### Results: elastic constant C33 and bulk modulus of crystals of three elements

In the table, 6 crystals of three elements are listed together with their elastic constant C33 and bulk modulus, obtained from SOGGA calculations performed in VASP.

```
crystal           C33 (GPa)  bulk modulus (GPa)
Ti2Co3Ir3 (R-3m)        558                 288
AgInTe2 (I-42d)          58                  46
LaScO3 (P-6m2)          345                 117
InAgSe2 (I-42d)          66                  56
LaLuO3 (P-6m2)          335                 111
GaAgSe2 (I-42d)          73                  63
```

No crystal is out of place: the order by elastic constant C33 and the order by bulk modulus are the same. The mean elastic constant C33 is 66 GPa among the 3 crystals that contain silver and 413 GPa among those that do not.